## Crystals of space group R3, calculated Debye temperature, minimum optical phonon frequency and Young's modulus

This table holds calculated Debye temperature, minimum optical phonon frequency and Young's modulus of 15 crystals of space group R3. Method: MACE-MPA-0, program: MACE.

| crystal | elastic Debye temperature (K) | min. optical phonon at Γ (cm⁻¹) | Young's modulus (GPa) |
|---|---|---|---|
| Ga2InSb3 | 218.19 | 44 | 60 |
| Pt3RuSi3Ge | 195.67 | 56 | 69 |
| ScAl2GaSe6 | 272.03 | 68 | 67 |
| ScFeBi2O6 | 333.10 | 78 | 113 |
| ZnCuPb2O6 | 282.69 | 94 | 89 |
| Ni4Sb3S5 | 350.05 | 95 | 117 |
| LaSc2TiO6 | 458.73 | 104 | 134 |
| La2ScInO6 | 403.75 | 104 | 138 |
| Ru4Si3C | 429.34 | 124 | 193 |
| LaY2ScO6 | 462.39 | 124 | 156 |
| MgHfZnSiO6 | 506.85 | 130 | 180 |
| LaAl3O6 | 660.27 | 131 | 245 |
| Li2ZrMoO6 | 532.29 | 133 | 143 |
| CaSc2SnO6 | 557.55 | 164 | 178 |
| VAl3O6 | 821.05 | 216 | 284 |

The minimum optical phonon frequency is highest for VAl3O6, at 216 cm⁻¹, and lowest for Ga2InSb3, at 44 cm⁻¹. Crystals with a higher minimum optical phonon frequency mostly have a higher Debye temperature as well. Pt3RuSi3Ge does not fit this trend. Its minimum optical phonon frequency is higher than that of Ga2InSb3 (56 cm⁻¹ against 44 cm⁻¹), yet its Debye temperature is lower (195.67 K against 218.19 K). These results say nothing about whether every listed crystal can be made, and some have never existed outside of paper.